**Calculated Sommerfeld coefficient, maximum lasting d-shell moment and quasiparticle mass enhancement for crystals of space group C2**

We calculated the Sommerfeld coefficient, maximum lasting d-shell moment and quasiparticle mass enhancement of 8 crystals of space group C2 with PBEsol+DMFT, using w2dynamics. The results are collected in the table. Structure relaxation had been done in advance, with r2SCAN. DMFT describes the paramagnet at 600 K.

```
crystal      Sommerfeld coefficient γ (mJ/(K²·mol of atoms))  max. lasting moment of a d shell (μB)  mass enhancement
TiNbSi3Ge                                               0.68                                   0.04               1.1
Ga4Co6GeSn3                                             3.00                                   0.29               1.5
W2Mo4Si3                                                1.01                                   0.09               1.1
Ga4Co6Ge3Sn                                             1.88                                   0.25               1.4
CuAsN2                                                  1.98                                   0.01               1.0
ZrTiSi3Ge                                               0.91                                   0.11               1.1
HfTiSi3Ge                                               0.87                                   0.04               1.1
TiTaSi3Ge                                               0.64                                   0.06               1.0
```

Of the crystals in the table, Ga4Co6GeSn3 had the largest maximum lasting d-shell moment (0.29 μB) and CuAsN2 the smallest maximum lasting d-shell moment (0.01 μB). As a tendency, a larger maximum lasting d-shell moment went with a larger quasiparticle mass enhancement in this table.

An exception to this was found in TiTaSi3Ge compared with TiNbSi3Ge: 0.06 μB against 0.04 μB for the maximum lasting d-shell moment, which is larger for TiTaSi3Ge, but 1.0 against 1.1 for the quasiparticle mass enhancement, which is smaller for TiTaSi3Ge. Averaged over the 5 crystals that contain silicon, the maximum lasting d-shell moment was 0.07 μB. For the remaining crystals the mean was 0.18 μB.